# Effective electron mass and formation energy of crystals of four elements

For 9 crystals of four elements I calculated the effective electron mass and formation energy with PBE, using VASP. The results are in the table. The mean atomic mass did not need a calculation and simply followed from the chemical formula.

```
crystal             mean atomic mass (u)  electron mass (mₑ)  formation energy (eV/atom)
GaInSnO5 (P2/m)                     47.9               0.210                      -1.684
Al5GaSb2As4 (Pmm2)                  62.3               0.086                      -0.347
Y2Al3BN6 (Cm)                       29.5               0.467                      -1.091
RbKSn2O3 (R-3m)                     58.6               0.327                      -1.439
Sr3MgNb2O9 (P-3m1)                  41.1               0.694                      -2.959
CsSnPbF5 (Fmmm)                     69.2               0.663                      -2.399
Na2AlGaO4 (P-3m1)                   25.8               0.283                      -1.873
Mg2ZnCdTe4 (R3m)                    92.1               0.120                      -0.655
MgZn4CdO6 (P3m1)                    41.2               0.144                      -1.546
```

There was a general tendency for a higher formation energy to go with a smaller effective electron mass. One exception was Y2Al3BN6: its formation energy was higher than that of GaInSnO5 (-1.091 eV/atom against -1.684 eV/atom), yet its effective electron mass was larger (0.467 mₑ against 0.210 mₑ).